Computed electron affinity, band gap, ionisation energy and surface energy in films that contain gallium

This table holds the electron affinity, band gap, ionisation energy and surface energy of 12 films that contain gallium. All values were computed in GPAW 26.7.0 at the PBE level.

| crystal | crystal structure | film | electron affinity (eV) | band gap (eV) | ionisation energy (eV) | surface energy (J/m²) |
|---|---|---|---|---|---|---|
| Al2Ga3As5(100) | Imm2 | 6.1 Å | 4.80 | 0.359 | 5.16 | 0.67 |
| Ga3Sb2P(100) | I-4m2 | 8.5 Å | 4.03 | 0.408 | 4.44 | 0.49 |
| GaSb(110) | zinc blende | 13.2 Å | 4.09 | 0.418 | 4.50 | 0.46 |
| AlGaBiAs(11-20) | R3m | 8.6 Å | 3.93 | 0.631 | 4.56 | 0.35 |
| GaCuSe2(110) | I-42d | 8.0 Å | 4.15 | 0.995 | 5.15 | 0.33 |
| AlGaSbAs(11-20) | P3m1 | 8.5 Å | 3.92 | 1.149 | 5.07 | 0.41 |
| Ga3InAs4(010) | Cm | 8.3 Å | 3.92 | 1.226 | 5.15 | 0.42 |
| AlGa3S6(010) | Cm | 3.7 Å | 4.30 | 1.340 | 5.64 | 0.26 |
| GaInS3(010) | Cm | 5.8 Å | 4.34 | 1.899 | 6.23 | 0.37 |
| Ga2TeS2(100) | I4_1md | 7.2 Å | 3.29 | 2.001 | 5.29 | 0.34 |
| GaAlN2(100) | Pmn2_1 | 7.9 Å | 3.63 | 2.108 | 5.74 | 2.09 |
| LiGaS2(110) | I-42d | 8.0 Å | 3.60 | 2.750 | 6.35 | 0.48 |

Of the crystals in the table, GaAlN2(100) has the highest surface energy, 2.09 J/m², and AlGa3S6(010) the lowest, 0.26 J/m². There is no clear connection here between the electron affinity and the surface energy. With an electron affinity of 3.63 eV for GaAlN2(100) and 3.60 eV for LiGaS2(110), the two are close in electron affinity. Their surface energies, 2.09 J/m² and 0.48 J/m², are not.